Computed values of in-plane Young's modulus and effective electron mass for single layers

Listed here are the in-plane Young's modulus and effective electron mass of 11 single layers, each value calculated with PBE in GPAW 26.7.0.

| crystal | in-plane Young's modulus (N/m) | electron mass (mₑ) |
|---|---|---|
| AuBr | 7.56 | 1.745 |
| YI3 | 11.42 | 1.362 |
| PbI2 | 13.33 | 0.284 |
| ZnCdF4 | 40.92 | 0.562 |
| BiSbTe2S | 41.44 | 0.104 |
| BiSbTe3 | 53.23 | 0.094 |
| GaInSe2 | 54.38 | 0.161 |
| Ga2TeS | 60.74 | 0.203 |
| Sb2Te2Se | 62.39 | 0.099 |
| BiSbSe3 | 62.73 | 0.114 |
| SnBiSbTe4 | 71.47 | 0.105 |

In this table the highest in-plane Young's modulus belongs to SnBiSbTe4, with 71.47 N/m, and the lowest in-plane Young's modulus to AuBr, with 7.56 N/m. As a rule, the effective electron mass falls as the in-plane Young's modulus rises in this table, though not in every case. The tendency does not hold for BiSbSe3 and BiSbTe3. The in-plane Young's modulus of BiSbSe3 is higher (62.73 N/m against 53.23 N/m), but its effective electron mass (0.114 mₑ) is larger than that of BiSbTe3 (0.094 mₑ). Ga2TeS and BiSbTe2S also go against the tendency: Ga2TeS has the higher in-plane Young's modulus (60.74 N/m against 41.44 N/m), yet its effective electron mass is larger than that of BiSbTe2S (0.203 mₑ against 0.104 mₑ). A mean in-plane Young's modulus of 58.25 N/m is found for the 5 crystals that contain antimony, against 31.39 N/m for the remaining ones.